For 8 crystals of space group Pm-3m, the formation energy, volume per atom and density were calculated with PBE using VASP, and the results are given in the table.

```
crystal   formation energy (eV/atom)  volume per atom (Å³)  density (g/cm³)
Mg3ZnSe4                      −1.022                20.508              4.6
Mg3ZnS4                       −1.191                17.530              3.2
Sr3PbF8                       −3.555                17.089              5.0
K8Te3Se                       −1.044                44.558              2.4
CdPb3Se4                      −0.513                28.575              7.6
Gd3InN                        −0.961                23.320              8.6
YGa6                           0.446                30.131              4.0
Mg3ZnO4                       −2.374                 9.750              4.3
```

- The largest volume per atom in the table is found for K8Te3Se (44.558 Å³), and the smallest volume per atom for Mg3ZnO4 (9.750 Å³).
- A broad positive relation between formation energy and volume per atom is seen: the crystals with a higher formation energy mostly show a larger volume per atom.
- One deviation is seen for CdPb3Se4 compared with K8Te3Se: the formation energy is higher for CdPb3Se4 (−0.513 eV/atom) than for K8Te3Se (−1.044 eV/atom), whereas the volume per atom of CdPb3Se4 (28.575 Å³) is smaller than that of K8Te3Se (44.558 Å³).

Compared with measurements, volumes from PBE are usually slightly too large, and densities slightly too low.